### Calculated change in volume per atom, substitution energy and distance to the site's neighbours of zirconium-doped crystals that contain germanium

Each of the 9 zirconium-doped crystals that contain germanium below is given with its change in volume per atom, substitution energy and distance to the site's neighbours. These were calculated with r2SCAN in the unnamed plane-wave code.

```json
[
  {"crystal": "LaPd2Ge2", "crystal structure": "I4/mmm", "defect": "Zr-doped, cell of 25 atoms", "change in volume (%)": -2.7, "substitution energy (eV)": 1.67, "mean distance to neighbours (Å)": 3.277},
  {"crystal": "Hf2Ge", "crystal structure": "I4/mcm", "defect": "Zr-doped, cell of 24 atoms", "change in volume (%)": 0.3, "substitution energy (eV)": -0.13, "mean distance to neighbours (Å)": 3.210},
  {"crystal": "Nb3Ge", "crystal structure": "Pm-3n", "defect": "Zr-doped, cell of 32 atoms", "change in volume (%)": 0.8, "substitution energy (eV)": 0.18, "mean distance to neighbours (Å)": 3.031},
  {"crystal": "YGe3", "crystal structure": "Cmcm", "defect": "Zr-doped, cell of 32 atoms", "change in volume (%)": -1.7, "substitution energy (eV)": 0.48, "mean distance to neighbours (Å)": 2.966},
  {"crystal": "Ti4Si3Ge", "crystal structure": "Fmmm", "defect": "Zr-doped, cell of 32 atoms", "change in volume (%)": 1.6, "substitution energy (eV)": 0.13, "mean distance to neighbours (Å)": 2.847},
  {"crystal": "Hf4Co7Ge6", "crystal structure": "Im-3m", "defect": "Zr-doped, cell of 34 atoms", "change in volume (%)": 0.2, "substitution energy (eV)": -0.12, "mean distance to neighbours (Å)": 2.787},
  {"crystal": "HfTi3Si3Ge", "crystal structure": "Pm", "defect": "Zr-doped, cell of 32 atoms", "change in volume (%)": 1.2, "substitution energy (eV)": -0.29, "mean distance to neighbours (Å)": 2.744},
  {"crystal": "La3ScGe3", "crystal structure": "P-6m2", "defect": "Zr-doped, cell of 28 atoms", "change in volume (%)": -0.2, "substitution energy (eV)": 1.01, "mean distance to neighbours (Å)": 2.686},
  {"crystal": "HfGeO4", "crystal structure": "I4_1/a", "defect": "Zr-doped, cell of 24 atoms", "change in volume (%)": 0.4, "substitution energy (eV)": 0.15, "mean distance to neighbours (Å)": 2.207}
]
```

At 1.67 eV, the substitution energy of Zr-doped LaPd2Ge2 is the highest here. The substitution energy of Zr-doped HfTi3Si3Ge, -0.29 eV, is the lowest. In general, the higher the substitution energy, the smaller the change in volume per atom. Not every pair fits. For Zr-doped Nb3Ge the substitution energy is 0.18 eV, for Zr-doped Hf4Co7Ge6 it is -0.12 eV, so Zr-doped Nb3Ge has the higher substitution energy. Its change in volume per atom, 0.8 %, is still larger than that of Zr-doped Hf4Co7Ge6, 0.2 %. Zr-doped Ti4Si3Ge and Zr-doped Hf2Ge break the tendency too. Zr-doped Ti4Si3Ge has the higher substitution energy, 0.13 eV against -0.13 eV. Yet its change in volume per atom is larger: 1.6 % against 0.3 %. Averaged over the 4 crystals that contain hafnium, the substitution energy is -0.10 eV. For the others it is 0.69 eV.

The defects are neutral. Their energies are for atoms exchanged with the pure elements.